**Crystals of space group R-3: elastic constant C33, refractive index, birefringence and maximum zone-centre phonon frequency without LO shift**

The following table gives elastic constant C33, refractive index, birefringence and maximum zone-centre phonon frequency without LO shift for 8 crystals of space group R-3. Each value is a calculated one. The method is PBEsol, and the program is the unnamed code.

```
crystal    C33 (GPa)  long-wavelength refractive index  birefringence, extraordinary less ordinary index  max. phonon at Γ, no LO shift (cm⁻¹)
ScAl3O6        315.1                              1.89                                           -0.1268                                709.47
Y2CdSiO6       219.2                              2.11                                           -0.1123                                717.03
ZnSnO3         213.3                              2.20                                           -0.0721                                606.59
ZnGeO3         262.4                              2.11                                           -0.0470                                675.93
La2MgSiO6      351.4                              2.18                                           -0.0225                                756.20
NbGaF6           5.2                              1.50                                            0.0030                                656.99
ZnSiO3         307.1                              1.96                                            0.0297                                767.08
Ca2ScBiO6      147.6                              2.21                                            0.0359                                670.81
```

In most cases, a higher elastic constant C33 comes with a higher maximum zone-centre phonon frequency without LO shift. ScAl3O6 and Y2CdSiO6 go against this trend. ScAl3O6 has the higher elastic constant C33 of the two, 315.1 GPa against 219.2 GPa. Yet its maximum zone-centre phonon frequency without LO shift is lower: 709.47 cm⁻¹ against 717.03 cm⁻¹.